Effective hole mass and volume per atom for a set of crystals that contain gallium

This table covers 15 crystals that contain gallium. The effective hole mass and volume per atom shown for each were calculated with PBE, with VASP 6.6.1 as the code.

```
crystal       structure  hole mass (mₑ)  volume per atom (Å³)
ScGa2N3              Cm           0.826                12.730
Al2Ga3As4P           Cm           0.153                23.067
Al5Ga3Sb8            Cm           0.077                30.163
GaInO3             R-3c           1.334                11.243
Al3GaB2P6            Pm           0.307                17.562
Sc2GaH9           P-3m1           0.686                13.225
Al5Ga3As7P           Cm           0.181                23.254
AlGa2In3N6         P3m1           0.175                13.694
Ga4P3F3              C2           0.348                17.672
GaBAs2            P-4m2           0.145                18.480
YAlGa2N4          I-4m2           0.229                11.071
YSc2AlGaInN6         C2           0.424                11.633
Al5GaAs3P3           Cm           0.259                22.165
Ga3AlN4              Pm           0.559                11.477
ScAlGaN3           Cmmm           0.357                10.074
```

Crystals with a larger effective hole mass tend to have a smaller volume per atom, though not in every case. The trend does not hold for Sc2GaH9 and YAlGa2N4. The effective hole mass is 0.686 mₑ for Sc2GaH9 and 0.229 mₑ for YAlGa2N4, while the volume per atom is 13.225 Å³ for Sc2GaH9, which is larger than the 11.071 Å³ of YAlGa2N4.

A further exception shows up for ScGa2N3 and ScAlGaN3. With 0.826 mₑ against 0.357 mₑ, ScGa2N3 has the larger effective hole mass of the two, while its volume per atom (12.730 Å³) is larger than that of ScAlGaN3 (10.074 Å³). Of all the crystals listed, Al5Ga3Sb8 has the largest volume per atom at 30.163 Å³, while ScAlGaN3 has the smallest at 10.074 Å³.